# Computed density of states near the Fermi level and work function for films with (10-11) faces

Calculations with PBE in GPAW 26.7.0 gave the density of states near the Fermi level and work function of 11 films with (10-11) faces, which are listed in the table.

```
crystal          crystal structure                     film  DOS within 0.2 eV of the Fermi level (states/eV per atom)  work function (eV)
Bi(10-11)                     R-3m                   18.9 Å                                                      0.279               4.252
IrTe2(10-11)             CdI2 type                    8.6 Å                                                      0.708               4.862
In(10-11)                     R-3m                    8.6 Å                                                      0.497               3.898
ZrCo6Ge6(10-11)             P6/mmm                    7.6 Å                                                      0.808               4.783
Cu(10-11)                      hcp                    7.9 Å                                                      0.341               4.625
Ni3S2(10-11)                   R32                    8.1 Å                                                      0.599               4.630
Rh(10-11)                      hcp                    6.2 Å                                                      1.869               5.019
LiMg5(10-11)                     –  11 Å, Li at the surface                                                      0.436               3.492
NbFe6Ge6(10-11)             P6/mmm                   11.5 Å                                                      0.917               4.528
Ge2Sn(10-11)                 P-3m1          7.0 Å, H-capped                                                      0.041               4.286
SrAg4As2(10-11)               R-3m                    7.9 Å                                                      0.316               3.764
```

Crystals with a higher density of states near the Fermi level mostly had a larger work function as well. LiMg5(10-11) and Ge2Sn(10-11) went against this tendency. LiMg5(10-11) had the higher density of states near the Fermi level (0.436 states/eV per atom against 0.041 states/eV per atom), yet its work function (3.492 eV) was smaller than that of Ge2Sn(10-11) (4.286 eV). The largest work function in the table belonged to Rh(10-11) (5.019 eV), the smallest to LiMg5(10-11) (3.492 eV).